**Crystals of two elements compared by bulk modulus, Young's modulus and formation energy**

This table holds 9 crystals of two elements. Each row gives the bulk modulus, Young's modulus and formation energy, calculated with PET-OMat-S in UPET.

\begin{tabular}{lrrrr}
\hline
crystal & structure & bulk modulus (GPa) & Young's modulus (GPa) & formation energy (eV/atom) \\
\hline
LiCl & rock salt & 32 & 51 & -1.964 \\
Zr3N4 & Fd-3m & 194 & 210 & -1.604 \\
NbN & WC type & 316 & 516 & -1.146 \\
CoSi & P2\_13 & 218 & 296 & -0.613 \\
Al3Co & Cu3Au type & 132 & 161 & -0.223 \\
Zn2Cu3 & Immm & 118 & 102 & -0.082 \\
ReW3 & Immm & 303 & 370 & 0.041 \\
TaW7 & P-4m2 & 273 & 308 & 0.084 \\
CrFe3 & P-6m2 & 182 & 243 & 0.119 \\
\hline
\end{tabular}

As a rule, a higher Young's modulus comes with a higher bulk modulus. The rule is a tendency, not a law. Zr3N4 has a Young's modulus of 210 GPa and a bulk modulus of 194 GPa. CrFe3 has a higher Young's modulus, 243 GPa. Its bulk modulus, 182 GPa, is nonetheless lower. This pair goes against the trend.